Net spin moment per atom and formation energy of crystals of space group P-3m1 that contain oxygen

What follows is a table of net spin moment per atom and formation energy for 12 crystals of space group P-3m1 that contain oxygen, computed with PBE in the unnamed code. Whether all of these crystals can be made is not something these calculations show. Some of them exist only on paper.

| crystal | net moment per atom (μB) | formation energy (eV/atom) |
|---|---|---|
| GdScO3 | 1.400 | −3.346 |
| NbV2O6 | 0.333 | −2.193 |
| Ti2NbO6 | 0.111 | −2.623 |
| GdSc2InO6 | 0.700 | −2.859 |
| BaCu2GeO4 | 0.066 | −1.006 |
| Mn2NiO3 | 0.000 | −1.077 |
| Zn2NiO3 | 0.000 | −1.029 |
| HfCdCu2O4 | 0.019 | −1.343 |
| Gd2O3 | 2.800 | −3.411 |
| Ba3ZrRu2O9 | 0.267 | −2.285 |
| Cr2NiO3 | 0.000 | −1.009 |
| HfZnCu2O4 | 0.027 | −1.397 |

The 3 crystals that contain gadolinium have a mean net spin moment per atom of 1.633 μB, the others one of 0.091 μB. On the whole, the formation energy goes down as the net spin moment per atom goes up: where the net spin moment per atom is larger, the formation energy is mostly lower. An example that does not fit is BaCu2GeO4, whose net spin moment per atom of 0.066 μB is larger than the 0.000 μB of Mn2NiO3, while its formation energy, at −1.006 eV/atom, is higher than the −1.077 eV/atom of Mn2NiO3. A further case is NbV2O6 compared with Ti2NbO6. Its net spin moment per atom is larger, 0.333 μB rather than 0.111 μB, while its formation energy is higher, −2.193 eV/atom rather than −2.623 eV/atom.